I used VASP with PBE to calculate the product of resistivity and mean free path and mean nearest-neighbour distance for 8 crystals that contain tungsten. The table gives the values I obtained.

```
crystal           resistivity × mean free path (×10⁻¹⁶ Ω m²)  mean nearest-neighbour distance (Å)
KW (CsCl type)                                         6.659                                3.210
Nb3W (Fm-3m)                                           4.931                                2.831
TaW (P4/nmm)                                           7.218                                2.786
WMo (Imma)                                             7.476                                2.748
Re2W (I4/mmm)                                          4.917                                2.700
NiPtW2 (Pmmm)                                          9.569                                2.628
Mn2AlW (Heusler)                                      13.298                                2.552
HfTaWC3 (Imm2)                                         9.147                                2.228
```

- The mean nearest-neighbour distance ranges from 2.228 Å for HfTaWC3 to 3.210 Å for KW.
- The mean nearest-neighbour distance and the product of resistivity and mean free path mostly move in opposite directions: when the mean nearest-neighbour distance is larger, the product of resistivity and mean free path is usually smaller.
- For KW and Re2W, the relation is reversed. The mean nearest-neighbour distance of KW is larger (3.210 Å against 2.700 Å), but its product of resistivity and mean free path is larger (6.659 ×10⁻¹⁶ Ω m² against 4.917 ×10⁻¹⁶ Ω m²).